The effective electron mass and band gap of crystals that contain arsenic

Here we compare 12 crystals that contain arsenic by their effective electron mass and band gap. The values are not measured but calculated, with LDA (VWN) in FLEUR MaX-R8.1. The calculations use structures that had previously been relaxed with PBEsol.

| crystal | structure | electron mass (mₑ) | band gap (eV) |
|---|---|---|---|
| Ba2BiAsO6 | Fm-3m | 0.30 | 1.48 |
| Al3As2P | P3m1 | 0.32 | 1.29 |
| Al2AsP | R3m | 0.32 | 1.28 |
| Al4AsP3 | Amm2 | 0.30 | 1.21 |
| BAs | zinc blende | 0.29 | 1.13 |
| KMgAs | P4/nmm | 0.13 | 1.07 |
| Na2Be2SbAs | P-6m2 | 0.45 | 0.69 |
| Al2SbAs | P-4m2 | 0.11 | 0.60 |
| Al3SbAs2 | P3m1 | 0.09 | 0.55 |
| BaLiAs | P-6m2 | 0.12 | 0.49 |
| K2Be2SbAs | P-6m2 | 0.45 | 0.47 |
| AlB2As3 | Imm2 | 0.34 | 0.38 |

In this table, effective electron mass and band gap show no clear relation to each other.